Table lists 13 crystals that contain iodine with band gaps, calculated with LDA in FLEUR. Relaxation was done separately, with PBE+D3(BJ). Mean atomic mass is not a calculated result. It follows from the formula.

```
crystal    structure  mean atomic mass (u)  band gap (eV)
WMoI2N2        P-6m2                  93.6            0.0
SrHI          P4/nmm                  71.8            2.8
Bi2Te2ICl       P3m1                 139.3            0.9
AgI           P6_3mc                 117.4            1.2
Sc2Te2ICl       P3m1                  84.6            0.8
ZrMoPI          Pmm2                  86.3            0.0
Cd2AsI           R3m                 106.7            0.0
LaI2          I4/mmm                 130.9            0.0
CuSbPI          P3m1                  85.8            0.0
AgI           P4/nmm                 117.4            1.0
Au2ICl          Amm2                 139.1            0.0
BiI3             R-3                 147.4            2.2
ZrPI            P3m1                  83.0            1.3
```

Band gap and mean atomic mass show no consistent trend here.